### Table of layer spacing and energy above the bulk for sheets that contain gallium

Each row of the table corresponds to one of 8 sheets that contain gallium and gives its layer spacing and energy above the bulk. The values were calculated with SevenNet-l3i5+D3(BJ) using SevenNet.

| crystal | form | layer spacing (Å) | energy above the bulk (J/m²) |
|---|---|---|---|
| GaBiCS | 3 layers | 7.688 | 0.4 |
| GaTe | 2 layers | 7.256 | 0.3 |
| GaSe | 2 layers | 7.982 | 0.3 |
| Ga3SeS2 | 2 layers | 7.806 | 0.3 |
| GaS | 3 layers | 7.665 | 0.3 |
| GaInS2 | 3 layers | 7.903 | 0.3 |
| GaIn3S4 | 2 layers | 8.030 | 0.3 |
| GaTeCl | 3 layers | 7.336 | 0.2 |

No clear trend connects the layer spacing with the energy above the bulk here. The mean layer spacing is 7.818 Å among the 5 crystals that contain sulfur and 7.525 Å among the rest. The layer spacing is largest for GaIn3S4, with 8.030 Å, and smallest for GaTe, with 7.256 Å. GaBiCS and GaS have nearly the same layer spacing, 7.688 Å and 7.665 Å, but clearly different energies above the bulk, 0.4 J/m² and 0.3 J/m².